# Films with (0001) faces: density of states near the Fermi level and surface energy

The table below gives the density of states near the Fermi level and surface energy for 9 films with (0001) faces. All numbers come from PBEsol calculations run in VASP 6.6.1.

\begin{tabular}{lrrrr}
\hline
crystal & crystal structure & film & DOS within 0.2 eV of the Fermi level (states/eV per atom) & surface energy (J/m²) \\
\hline
Co(0001) & hcp & 5.9 Å & 1.18 & 2.574 \\
Ru(0001) & hcp & 6.4 Å & 0.91 & 2.946 \\
Cu(0001) & hcp & 8.2 Å & 0.36 & 1.604 \\
Sb(0001) & R-3m & 18.4 Å & 0.11 & 0.293 \\
Zr(0001) & P6/mmm & 5.2 Å & 1.52 & 2.246 \\
Bi(0001) & R-3m & 7.8 Å & 0.13 & 0.278 \\
Pt2Bi3Sb(0001) & R-3 & 7.9 Å & 0.49 & 0.631 \\
Li5In4(0001) & P-3m1 & 8.8 Å & 0.28 & 0.656 \\
InCu3O2(0001) & R-3m & 9.8 Å & 0.05 & 0.168 \\
\hline
\end{tabular}

Among these crystals, the density of states near the Fermi level is highest for Zr(0001), with 1.52 states/eV per atom. It is lowest for InCu3O2(0001), with 0.05 states/eV per atom. The columns for density of states near the Fermi level and surface energy show a trend. The surface energy mostly increases as the density of states near the Fermi level increases. The trend does not hold for Zr(0001) and Ru(0001). Zr(0001) has a density of states near the Fermi level of 1.52 states/eV per atom, while Ru(0001) has 0.91 states/eV per atom. However, Zr(0001) has a surface energy of 2.246 J/m², which is lower than the 2.946 J/m² of Ru(0001).